# Calculated maximum zone-centre phonon frequency without LO shift, band gap, formation energy and density of crystals that contain vanadium

Calculations with r2SCAN in VASP gave the maximum zone-centre phonon frequency without LO shift, band gap, formation energy and density shown below for 6 crystals that contain vanadium.

| crystal | max. phonon at Γ, no LO shift (cm⁻¹) | band gap (eV) | formation energy (eV/atom) | density (g/cm³) |
|---|---|---|---|---|
| VGa (Cmcm) | 318.7 | 0.00 | -0.18 | 7.2 |
| NbV3C4 (Pm-3m) | 716.9 | 0.00 | -0.55 | 6.3 |
| VMo (Cmmm) | 278.0 | 0.00 | -0.11 | 8.4 |
| VAlFe2 (Heusler) | 393.8 | 0.19 | -0.28 | 7.0 |
| Mg2VGaP4 (I-4) | 419.6 | 0.26 | -0.43 | 2.8 |
| VFeSb (half-Heusler) | 280.9 | 0.60 | -0.12 | 8.0 |

The band gap does not follow the density in any clear way here.